## Surface energy and density of states near the Fermi level of films that contain lithium

Here are 13 films that contain lithium. For each I give the surface energy and density of states near the Fermi level as I calculated them at the PBEsol level with VASP.

| crystal | crystal structure | film | surface energy (J/m²) | DOS within 0.2 eV of the Fermi level (states/eV per atom) |
|---|---|---|---|---|
| CaLi2(100) | I4/mmm | 17.1 Å | 0.540 | 0.828 |
| LiMgSn(110) | half-Heusler | 6.7 Å | 0.617 | 0.642 |
| LiZn(110) | CsCl type | 4.3 Å | 0.645 | 0.568 |
| Li5Mg(10-10) | P-62m | 13.7 Å | 0.559 | 0.549 |
| Ba2LiOsO6(110) | Fm-3m | 5.7 Å | 0.682 | 0.549 |
| Li3Cd(110) | Fm-3m | 11.6 Å | 0.653 | 0.493 |
| LiAuSn2(10-10) | P-3m1 | 11.3 Å | 0.710 | 0.397 |
| LiAg2Sn(110) | Heusler | 6.9 Å | 0.817 | 0.392 |
| Li4AlCu2Ag(11-20) | R-3m | 8.5 Å | 0.634 | 0.388 |
| Li3Au(110) | Fm-3m | 6.6 Å | 0.747 | 0.382 |
| Li3Ga2(11-20) | R-3m | 8.7 Å | 0.853 | 0.330 |
| Li2AlAg(110) | F-43m | 4.4 Å | 0.878 | 0.321 |
| LiC6(10-10) | P6/mmm | 11.2 Å | 4.075 | 0.281 |

There is a loose tendency for crystals with a higher density of states near the Fermi level to have a lower surface energy. Ba2LiOsO6(110) and Li4AlCu2Ag(11-20) don't fit the trend. Although Ba2LiOsO6(110) has the higher density of states near the Fermi level (0.549 states/eV per atom versus 0.388 states/eV per atom), its surface energy is higher: 0.682 J/m² against 0.634 J/m². The surface energy ranges from 0.540 J/m² for CaLi2(100) up to 4.075 J/m² for LiC6(10-10).